The entries of the following table give the density and minimum optical phonon frequency of 13 crystals of space group Pm-3m, as computed with PBEsol in VASP.

| crystal | density (g/cm³) | min. optical phonon at Γ (cm⁻¹) |
|---|---|---|
| CaAl6 | 1.5 | -97 |
| Ca3SbAs | 3.3 | -62 |
| Li4Br3Cl | 3.3 | 29 |
| CaGa6 | 3.7 | -89 |
| Rb3TeF | 4.1 | 48 |
| Ba3GeS4 | 4.3 | -213 |
| YAl3N4 | 4.6 | -187 |
| Zn3SbAs | 6.0 | -115 |
| Y3InN | 6.1 | 113 |
| TiNb3N4 | 7.8 | -190 |
| Fe4N | 7.8 | 141 |
| TiMo3N4 | 8.3 | -325 |
| TaMo3C4 | 10.3 | -69 |

The minimum optical phonon frequency and the density do not appear to be related in any consistent way for these crystals. Where the table gives a phonon frequency below zero, this is an imaginary frequency rather than a real one. It tells us that the structure, as given, is not stable.